For 16 crystals of space group C2 that contain oxygen, the band gaps were calculated with LDA using GPAW, and the results are collected in the following table. The crystal structures had been relaxed beforehand with r2SCAN. The mean atomic mass follows from the chemical formula alone and is not a result of the calculations.

```
crystal,mean atomic mass (u),band gap (eV)
HfSi2GeO8,36.3,4.5
LuYSc2Ta4O16,55.6,3.7
Y3Ta2Al3O14,42.4,3.4
Ga2Cd4AgAuO8,63.9,0.0
Si2GeSnO8,31.3,3.3
Lu3Y3Ta2O14,62.6,3.4
GeC3O8,19.7,4.3
ZrSnO4,45.7,2.6
TiSi2O6,22.2,4.3
Na2TaNbO6,41.6,3.8
Si2GeO6,25.0,4.7
K2TaNbO6,44.8,3.7
Li2TaNbO6,38.4,3.7
LaYSi2O7,36.0,4.6
Ga3AsP2O12,29.9,3.8
Y3Sc3Ta2O14,44.9,3.4
```

The band gap spans from 0.0 eV for Ga2Cd4AgAuO8 up to 4.7 eV for Si2GeO6. In most cases, a crystal with a larger band gap has a lower mean atomic mass. Compared with Si2GeSnO8, LuYSc2Ta4O16 has the larger band gap (3.7 eV against 3.3 eV). Even so, its mean atomic mass is higher: 55.6 u against 31.3 u. No single direction holds for the band gap along Li2TaNbO6 3.7 eV, Na2TaNbO6 3.8 eV, K2TaNbO6 3.7 eV, although only one element changes down its group. A mean band gap of 4.3 eV is found for the 5 crystals that contain silicon, compared with 3.3 eV for the others. Band gaps calculated with LDA are usually smaller than measured ones.